### Density and volume per atom of crystals that contain lithium

This table covers 14 crystals that contain lithium. The columns give density and volume per atom, calculated with PET-OMat-S+D3(BJ) in UPET 0.3.1. Unlike the other values, the mean atomic mass is fixed by the formula. These calculations do not show whether all of these crystals can be made. Some exist only on paper.

| crystal | mean atomic mass (u) | density (g/cm³) | volume per atom (Å³) |
|---|---|---|---|
| LiInCl4 (R-3m) | 43.93 | 3.25 | 22.432 |
| LiH3CO3 (Pna2_1) | 8.75 | 1.54 | 9.451 |
| LiICl2 (R-3m) | 51.19 | 2.72 | 31.211 |
| NaLiNb2Br12 (Pc) | 73.41 | 4.22 | 28.855 |
| KLiSe (P4/nmm) | 41.67 | 2.97 | 23.278 |
| LiVPO5 (Pnma) | 21.11 | 3.32 | 10.561 |
| LiYS2O8 (Amm2) | 24.00 | 3.37 | 11.807 |
| SrLiTiH6 (F-43m) | 16.50 | 2.28 | 12.037 |
| Li2TaVO6 (R3) | 34.18 | 5.69 | 9.969 |
| Li4Br3Cl (Pm-3m) | 37.87 | 3.38 | 18.601 |
| LiAgCl2 (R3m) | 46.43 | 3.41 | 22.627 |
| Li3CuO3 (P4_2/mnm) | 18.91 | 3.34 | 9.390 |
| Li3NbO4 (Pnma) | 22.22 | 3.22 | 11.460 |
| LiScTeSe (R3m) | 64.62 | 3.90 | 27.526 |

- The volume per atom is largest for LiICl2 (31.211 Å³) and smallest for Li3CuO3 (9.390 Å³).
- Crystals with a higher mean atomic mass mostly have a larger volume per atom as well.
- Compare Li2TaVO6 and SrLiTiH6. For Li2TaVO6, the mean atomic mass is 34.18 u, for SrLiTiH6 it is 16.50 u. So the mean atomic mass of Li2TaVO6 is higher. But the volume per atom of Li2TaVO6, 9.969 Å³, is smaller than that of SrLiTiH6, 12.037 Å³.
- For the 6 crystals that contain oxygen, the volume per atom averages 10.440 Å³. For the remaining crystals it averages 23.321 Å³.